# Table of maximum zone-centre phonon frequency without LO shift and elastic constant C12 for crystals of space group Fm-3m

For 13 crystals of space group Fm-3m, maximum zone-centre phonon frequency without LO shift and elastic constant C12 were computed at the PET-MAD-S 1.6 level with UPET, as listed below.

```
crystal,"max. phonon at Γ, no LO shift (cm⁻¹)",C12 (GPa)
Rb2KScH6,1496.5,5
CaSiF6,711.7,14
SrGeF6,655.8,10
Cs2SBrF6,610.5,5
Cs2TeBrF6,469.4,10
Cs2SeBrF6,462.7,11
Li6MgCl8,400.4,19
Li3Ag,352.6,24
Li6MgI8,295.9,12
Ba2MgWSe6,270.4,39
Ca3Al,199.6,25
TaNb3,185.5,99
Cs2InCuI6,125.7,33
```

Cs2SBrF6 5 GPa, Cs2SeBrF6 11 GPa, Cs2TeBrF6 10 GPa. The elastic constant C12 does not change in one direction down the group. Where the maximum zone-centre phonon frequency without LO shift is higher, the elastic constant C12 is usually lower. CaSiF6 and Cs2TeBrF6 go against this: CaSiF6 has the higher maximum zone-centre phonon frequency without LO shift (711.7 cm⁻¹ against 469.4 cm⁻¹), yet its elastic constant C12 is higher, 14 GPa against 10 GPa. Li6MgCl8 is another exception. Its maximum zone-centre phonon frequency without LO shift is higher than that of Li6MgI8 (400.4 cm⁻¹ against 295.9 cm⁻¹), yet its elastic constant C12 is higher than that of Li6MgI8 (19 GPa against 12 GPa). 5 entries contain fluorine. Their elastic constant C12 averages 10 GPa, compared with 32 GPa for the others.